Bulk modulus, density, maximum zone-centre phonon frequency without LO shift and mean nearest-neighbour distance for a set of crystals that contain silicon

This table contains 12 crystals that contain silicon and their bulk modulus, density, maximum zone-centre phonon frequency without LO shift and mean nearest-neighbour distance, each calculated with PET-OMat-S in UPET 0.3.1.

| crystal | bulk modulus (GPa) | density (g/cm³) | max. phonon at Γ, no LO shift (cm⁻¹) | mean nearest-neighbour distance (Å) |
|---|---|---|---|---|
| NbWSiC (Pmm2) | 222 | 9.5 | 572.60 | 2.320 |
| Si5GeSn2 (R3m) | 64 | 3.8 | 451.84 | 2.443 |
| ZrTiSi2 (P2_1/m) | 141 | 4.9 | 408.73 | 2.549 |
| Zr3MoSi4 (Pm) | 152 | 6.0 | 397.48 | 2.576 |
| Ta3Si4Ge2 (C222) | 170 | 9.7 | 391.79 | 2.591 |
| Co3Ni2Si10 (Immm) | 155 | 4.9 | 387.30 | 2.305 |
| WSiGe (P4/nmm) | 177 | 10.8 | 386.45 | 2.616 |
| VPdSiGe (Pm) | 137 | 7.1 | 383.11 | 2.492 |
| Ce2FeRuSi2 (P-4m2) | 77 | 7.1 | 374.69 | 2.592 |
| CoNi7SiGe7 (Cm) | 140 | 7.8 | 361.01 | 2.344 |
| CoPdSiGe (P4mm) | 156 | 8.1 | 345.05 | 2.399 |
| NiPdSi4 (R-3m) | 132 | 5.2 | 336.36 | 2.385 |

The bulk modulus and the density generally rise together across the table. ZrTiSi2 and Ce2FeRuSi2 run against this tendency: ZrTiSi2 has the higher bulk modulus (141 GPa against 77 GPa), yet its density is lower (4.9 g/cm³ against 7.1 g/cm³).

Some of these crystals exist only on paper, and calculations of this type do not tell whether all of them can be made.